Point defects in crystals that contain gallium: maximum gap near the Fermi level and defect formation energy

All values below are calculated results, not measurements: maximum gap near the Fermi level and defect formation energy of 10 point defects in crystals that contain gallium, obtained with PBEsol using VASP.

| crystal | crystal structure | defect | max. gap near the Fermi level (eV) | defect formation energy (eV) |
|---|---|---|---|---|
| YGaN2 | P-4m2 | Y vacancy, cell of 31 atoms | 0.2 | 7.76 |
| Ga5InP6 | Cm | In-on-P antisite (site 1 of 4), cell of 36 atoms | 0.3 | 3.12 |
| Ga2CS | R3m | Ga interstitial, cell of 29 atoms | 0.3 | 3.77 |
| Ga8Se5S3 | – | S vacancy (site 1 of 3), sheet, cell of 31 atoms | 0.7 | 2.90 |
| GaAlN2 | Pmc2_1 | Al vacancy, cell of 31 atoms | 2.3 | 9.45 |
| AlGa2InO6 | R3 | H interstitial, cell of 41 atoms | 2.5 | 1.95 |
| AlGaO3 | Cm | O interstitial, cell of 31 atoms | 3.2 | 1.90 |
| Al2GaInO6 | R3 | Al-on-Ga antisite, cell of 40 atoms | 3.2 | -2.93 |
| GaAl3N4 | P-43m | Ga-on-Al antisite, cell of 32 atoms | 3.3 | 1.77 |
| ScAlGa2O6 | R3 | Al-on-Sc antisite, cell of 40 atoms | 3.8 | 1.32 |

- Defect formation energy ranges from -2.93 eV for the Al-on-Ga antisite in Al2GaInO6 to 9.45 eV for the Al vacancy in GaAlN2.
- Sorting by defect formation energy roughly reverses the order by maximum gap near the Fermi level, with a higher defect formation energy usually meaning a smaller maximum gap near the Fermi level.
- Compare the Al vacancy in GaAlN2 with the In-on-P antisite in Ga5InP6: defect formation energy 9.45 eV against 3.12 eV, so the Al vacancy in GaAlN2 has the higher defect formation energy. Its maximum gap near the Fermi level, 2.3 eV, is still larger than the 0.3 eV of the In-on-P antisite in Ga5InP6.
- 3 of the crystals contain nitrogen. Their mean defect formation energy is 6.33 eV, compared with 1.72 eV for the rest.